Using AM05 in VASP 6.6.1, we calculated the formation energy, Fermi velocity, basal-plane product of resistivity and mean free path and Drude plasma energy of 8 crystals of two elements, and the results are collected in the table below.

\begin{tabular}{lrrrrr}
\hline
crystal & structure & formation energy (eV/atom) & mean Fermi velocity (×10⁵ m/s) & basal-plane product of resistivity and mean free path (×10⁻¹⁶ Ω m²) & Drude plasma energy (eV) \\
\hline
AlP2 & P6/mmm & 0.279 & 12.827 & 4.6 & 11.71 \\
AlAu2 & I4/mmm & -0.353 & 11.555 & 9.8 & 7.44 \\
TaMo2 & CdI2 type & -0.110 & 7.371 & 7.7 & 7.68 \\
MoP & WC type & -0.768 & 6.396 & 12.3 & 5.62 \\
TaRe2 & CdI2 type & -0.040 & 6.250 & 5.3 & 8.19 \\
NbRh & P4/mmm & -0.425 & 6.174 & 5.7 & 7.74 \\
AlRe2 & I4/mmm & -0.255 & 4.899 & 11.1 & 4.87 \\
TiAl3 & I4/mmm & -0.411 & 4.635 & 14.1 & 4.24 \\
\hline
\end{tabular}

As a loose trend, the basal-plane product of resistivity and mean free path is smaller in those crystals whose Drude plasma energy is higher. The trend is not without exceptions. The Drude plasma energy of MoP is higher than that of AlRe2, 5.62 eV compared with 4.87 eV, but the basal-plane product of resistivity and mean free path of MoP is larger: 12.3 ×10⁻¹⁶ Ω m² against 11.1 ×10⁻¹⁶ Ω m².